### Table of maximum gap near the Fermi level and maximum atomic spin moment for point defects in crystals that contain germanium

LAK calculations in VASP supply the maximum gap near the Fermi level and maximum atomic spin moment for the 16 point defects in crystals that contain germanium of this table. Relaxation of the crystal structures was done first, with r2SCAN.

```
crystal       crystal structure                                      defect  max. gap near the Fermi level (eV)  max. spin moment of an atom (μB)
GeO2                       Pbcn                  Co-doped, cell of 24 atoms                                1.57                               3.3
ZnGeN2                      R3m                Ge vacancy, cell of 27 atoms                                0.94                               0.9
TiGeO4                  P-42_1m                Ge vacancy, cell of 23 atoms                                1.46                               0.9
Si5GeN8                      Pm  Si vacancy (site 2 of 5), cell of 27 atoms                                3.04                               0.8
SiGeO4                  P-42_1m                Si vacancy, cell of 23 atoms                                3.93                               0.6
Si2GeSnO8                  Cmm2  Si vacancy (site 2 of 2), cell of 23 atoms                                3.40                               0.6
TiSi2GeO8                  Immm                   P-doped, cell of 36 atoms                                0.43                               0.4
Mg4Si2GeSnN8                 P1                  Sb-doped, cell of 32 atoms                                2.18                               0.2
SiGe5N8                      Pm                  Bi-doped, cell of 28 atoms                                0.67                               0.2
ZrHf2GeO8                 I-42m            F interstitial, cell of 25 atoms                                4.47                               0.2
Si2Ge3SnN8                   Pm   N vacancy (site 1 of 8), cell of 27 atoms                                0.61                               0.2
Ge2SiN4                   I-42d                  Sb-doped, cell of 28 atoms                                1.55                               0.2
Si3GeO8                      C2                  Al-doped, cell of 24 atoms                                5.11                               0.2
ZrGeO4                   I4_1/a                  Bi-doped, cell of 24 atoms                                2.41                               0.2
Si3Ge3N8                     C2                  Al-doped, cell of 28 atoms                                3.69                               0.1
Si11Ge3                      Cm  Ge vacancy (site 3 of 3), cell of 55 atoms                                0.29                               0.0
```

Across these crystals, the maximum atomic spin moment gives no clear guide to the maximum gap near the Fermi level. Al-doped Si3GeO8 has the largest maximum gap near the Fermi level in the table (5.11 eV). The smallest belongs to the Ge vacancy in Si11Ge3 (0.29 eV).